Computed band gap and energy above the bulk of sheets that contain gallium

Listed below are 10 sheets that contain gallium together with their band gap and energy above the bulk. These quantities were computed with PBE+D3(BJ), and the calculations were run in VASP.

| crystal | form | band gap (eV) | energy above the bulk (J/m²) |
|---|---|---|---|
| Ga2SbAs | 2 layers | 0.000 | 0.72 |
| GaIn2S4 | single layer | 0.000 | 0.30 |
| GaTlGe2Te2 | 2 layers | 0.000 | 0.35 |
| MnGa2S4 | single layer | 0.000 | 0.50 |
| GaCuTeS | 2 layers | 0.000 | 0.20 |
| GaB3AsN3 | single layer | 0.383 | 0.42 |
| GaTlS2 | 2 layers | 0.422 | 0.38 |
| Ga3P3H2 | 2 layers | 0.543 | 0.36 |
| GaIn5Se5S | 2 layers | 1.162 | 0.31 |
| Ga4TeSe2S | single layer | 1.453 | 0.30 |

Within this table, the band gap and the energy above the bulk show no clear relation to each other.